## Crystals that contain oxygen: calculated band gaps

Here we look at 9 crystals that contain oxygen. Their band gaps, given in the table, come from calculations with HSEsol carried out in the unnamed code. The calculations were done on structures relaxed beforehand with a separate method, LDA. Note that the column for the mean atomic mass comes from the formula alone and not from the calculations.

| crystal | mean atomic mass (u) | band gap (eV) |
|---|---|---|
| CO2 (P4_12_12) | 14.67 | 8.90 |
| CO2 (P6_422) | 14.67 | 8.68 |
| Al2O3 (R-3c) | 20.39 | 8.29 |
| Y2O3 (R-3c) | 45.16 | 6.00 |
| Li2TaNbO6 (C2/c) | 38.37 | 5.26 |
| Li2TaNbO6 (C2) | 38.37 | 5.25 |
| MnO2 (Pnma) | 28.98 | 3.11 |
| SnO2 (rutile) | 50.24 | 2.96 |
| SrGdCuO4 (I4mm) | 53.20 | 0.00 |

If we order the crystals by band gap, the mean atomic mass mostly decreases along the list, so a larger band gap tends to come with a lower mean atomic mass. A case that runs against it is Y2O3, whose band gap of 6.00 eV exceeds the 3.11 eV of MnO2, while its mean atomic mass of 45.16 u is higher than the value for MnO2, 28.98 u. Of all the crystals in the table, CO2 (P4_12_12) has the largest band gap, 8.90 eV, and SrGdCuO4 the smallest, 0.00 eV.